### Calculated formation energy and net spin moment per atom outside the frozen 4f shells of crystals of space group C2/c

Calculated values of the formation energy and net spin moment per atom outside the frozen 4f shells for 10 crystals of space group C2/c are summarized below. The calculations used PBE as implemented in VASP.

```json
[
  {"crystal": "ErMn8Si3", "formation energy (eV/atom)": -0.32, "net moment per atom, without frozen 4f (μB)": 0.349},
  {"crystal": "Dy2Co3Ge5", "formation energy (eV/atom)": -0.58, "net moment per atom, without frozen 4f (μB)": 0.057},
  {"crystal": "TbNi2B2", "formation energy (eV/atom)": -0.56, "net moment per atom, without frozen 4f (μB)": 0.000},
  {"crystal": "Ho2Mn2In", "formation energy (eV/atom)": 0.00, "net moment per atom, without frozen 4f (μB)": 0.708},
  {"crystal": "SrHo2Ni2P4", "formation energy (eV/atom)": -0.99, "net moment per atom, without frozen 4f (μB)": 0.000},
  {"crystal": "Tm2Cr3Ge4Sn", "formation energy (eV/atom)": -0.22, "net moment per atom, without frozen 4f (μB)": 0.200},
  {"crystal": "Sm2Cr3Ge5", "formation energy (eV/atom)": -0.33, "net moment per atom, without frozen 4f (μB)": 0.000},
  {"crystal": "Er2Co3Ge5", "formation energy (eV/atom)": -0.57, "net moment per atom, without frozen 4f (μB)": 0.055},
  {"crystal": "La3Er2Mn2", "formation energy (eV/atom)": 0.18, "net moment per atom, without frozen 4f (μB)": 0.464},
  {"crystal": "SmNi2B2", "formation energy (eV/atom)": -0.52, "net moment per atom, without frozen 4f (μB)": 0.000}
]
```

Among these crystals, La3Er2Mn2 has the highest formation energy, 0.18 eV/atom, and SrHo2Ni2P4 the lowest, -0.99 eV/atom. The net spin moment per atom outside the frozen 4f shells and the formation energy broadly rise together: a larger net spin moment per atom outside the frozen 4f shells usually goes with a higher formation energy.

Dy2Co3Ge5 runs against this trend. Its net spin moment per atom outside the frozen 4f shells is larger than that of Sm2Cr3Ge5 (0.057 μB against 0.000 μB), yet its formation energy is lower (-0.58 eV/atom against -0.33 eV/atom). One more departure from the trend concerns Er2Co3Ge5 and SmNi2B2, where the crystal with the larger net spin moment per atom outside the frozen 4f shells, Er2Co3Ge5 at 0.055 μB against 0.000 μB, does not have the expected formation energy: its value of -0.57 eV/atom is lower than the -0.52 eV/atom found for SmNi2B2. The 3 crystals that contain manganese have a mean formation energy of -0.05 eV/atom, the others one of -0.54 eV/atom.